Calculated minimum optical phonon frequency, density and maximum zone-centre phonon frequency without LO shift of crystals of space group Amm2

Below we give the minimum optical phonon frequency, density and maximum zone-centre phonon frequency without LO shift for 6 crystals of space group Amm2, as calculated with PBEsol in VASP 6.6.1.

```
crystal    min. optical phonon at Γ (cm⁻¹)  density (g/cm³)  max. phonon at Γ, no LO shift (cm⁻¹)
Ga4SbN3                               59.2            5.892                                 598.4
HfTiGe2O6                           -197.3            6.012                                 757.5
CsPbIBr2                             -26.8            4.771                                  99.4
Al3InSb4                              33.2            4.637                                 321.4
TaNb2CN2                             185.6           10.389                                 639.1
Ga3InSb4                              30.3            5.594                                 211.6
```

TaNb2CN2 has the highest density in the table (10.389 g/cm³), and Al3InSb4 has the lowest density (4.637 g/cm³). A higher density mostly goes with a higher maximum zone-centre phonon frequency without LO shift in this set. Compared with Al3InSb4, CsPbIBr2 has a higher density (4.771 g/cm³ against 4.637 g/cm³), yet a lower maximum zone-centre phonon frequency without LO shift (99.4 cm⁻¹ against 321.4 cm⁻¹), contrary to the trend. Negative values in the table stand for imaginary frequencies. Where one appears, the structure does not remain stable in this form.